Density and mean nearest-neighbour distance for a set of crystals that contain chlorine

Calculations with MACE-MPA-0+D3(BJ) in MACE 0.3.16 gave the density and mean nearest-neighbour distance of 7 crystals that contain chlorine, which are listed here. The mean atomic mass is derived from the formula of each crystal and is not a calculated quantity.

| crystal | density (g/cm³) | mean nearest-neighbour distance (Å) | mean atomic mass (u) |
|---|---|---|---|
| Na2BrCl (R-3m) | 2.82 | 2.851 | 40.3 |
| NbSbCl8 (P2) | 2.84 | 2.380 | 49.8 |
| ZrHfCl8 (P-1) | 3.27 | 2.389 | 55.3 |
| CuAgCl2 (P4/mmm) | 5.33 | 2.654 | 60.6 |
| CdCl2 (Ibam) | 3.65 | 2.524 | 61.1 |
| AuCl3 (P2_1/c) | 4.67 | 2.303 | 75.8 |
| Bi4PClO4 (C2/m) | 8.42 | 2.394 | 96.6 |

Where the mean atomic mass is higher, the density is usually higher as well. The tendency does not hold for CdCl2 and CuAgCl2. The mean atomic mass of CdCl2 is higher, 61.1 u against 60.6 u, but its density, 3.65 g/cm³, is lower than that of CuAgCl2, 5.33 g/cm³. The volume per atom of CdCl2 is 27.825 Å³, against 18.887 Å³ for CuAgCl2. This is why CdCl2 is less dense than CuAgCl2 even though its mean atomic mass is higher. The density ranges from 2.82 g/cm³ for Na2BrCl to 8.42 g/cm³ for Bi4PClO4.